Calculated density of states near the Fermi level and defect formation energy for point defects in crystals that contain carbon

GPAW 26.7.0 was used to calculate the density of states near the Fermi level and defect formation energy of 11 point defects in crystals that contain carbon with r2SCAN, and the results were entered in the table.

| crystal | crystal structure | defect | DOS within 0.4 eV of the Fermi level (states/eV per atom) | defect formation energy (eV) |
|---|---|---|---|---|
| Si4Ge2SnC3 | P3m1 | Si-on-Ge antisite (site 2 of 2), cell of 30 atoms | 0.132 | -0.297 |
| ZrWC | P3m1 | Zr-on-W antisite, cell of 27 atoms | 0.481 | -0.709 |
| Hf2TaC3 | Immm | C vacancy (site 1 of 2), cell of 29 atoms | 0.209 | 1.392 |
| Nb2CN | R-3m | C-on-N antisite, cell of 28 atoms | 0.318 | 1.055 |
| HfTiC2 | R-3m | Hf vacancy, cell of 27 atoms | 0.268 | 9.203 |
| Hf3CN2 | C2/m | Hf vacancy (site 1 of 4), cell of 23 atoms | 0.168 | 3.707 |
| W4MoC5 | Cm | C vacancy (site 5 of 5), cell of 29 atoms | 0.229 | 2.809 |
| Si2GeC | Cmm2 | C vacancy (site 2 of 2), cell of 31 atoms | 0.083 | 1.731 |
| Si5C | P-6m2 | Si-on-C antisite, cell of 36 atoms | 0.093 | -2.048 |
| GaMo2C | P6_3/mmc | Ga vacancy, cell of 31 atoms | 0.538 | 1.941 |
| TaNbMo2C2 | P3m1 | B interstitial, cell of 25 atoms | 0.398 | 0.294 |

The density of states near the Fermi level ranged from 0.083 states/eV per atom for the C vacancy in Si2GeC to 0.538 states/eV per atom for the Ga vacancy in GaMo2C. No clear relation between the defect formation energy and the density of states near the Fermi level appeared in this table. The 3 crystals that contain silicon had a mean density of states near the Fermi level of 0.103 states/eV per atom, the others a mean of 0.326 states/eV per atom.